## Calculated band gap and formation energy of crystals that contain caesium

Calculations with PBE in GPAW gave the band gap and formation energy of 11 crystals that contain caesium. The table shows the results. The mean atomic mass is set by the formula of each crystal. The calculations do not affect it.

```
crystal             mean atomic mass (u)  band gap (eV)  formation energy (eV/atom)
CsRbLi4Br6 (C2/m)                     60          4.210                     −1.7049
CsCuCl2 (Cmcm)                        67          1.870                     −1.2195
Cs2TaNbS6 (Fm-3m)                     73          0.000                     −0.9732
CsLaNF (R3m)                          76          1.507                     −1.7841
Cs2LaTlCl6 (Fm-3m)                    82          3.930                     −2.0179
CsNaCd8As6 (Pmmm)                     94          0.000                     −0.1937
Cs4Sb3P3 (Cm)                         99          0.516                     −0.4170
Cs4NbTlBr12 (R-3m)                    99          0.643                     −1.3624
CsW2Se6 (Fd-3m)                      108          0.000                     −0.2417
Cs2Au2Br5Cl (Fmm2)                   109          0.776                     −1.0093
Cs2HfAsP (Immm)                      110          0.000                     −0.2359
```

Crystals that contain chlorine number 3. On average their band gap is 2.192 eV, against 0.859 eV for the others. Crystals with a larger band gap mostly have a lower formation energy. CsRbLi4Br6 and CsLaNF go against this trend. CsRbLi4Br6 has the larger band gap of the two, 4.210 eV against 1.507 eV. Yet its formation energy is higher: −1.7049 eV/atom against −1.7841 eV/atom.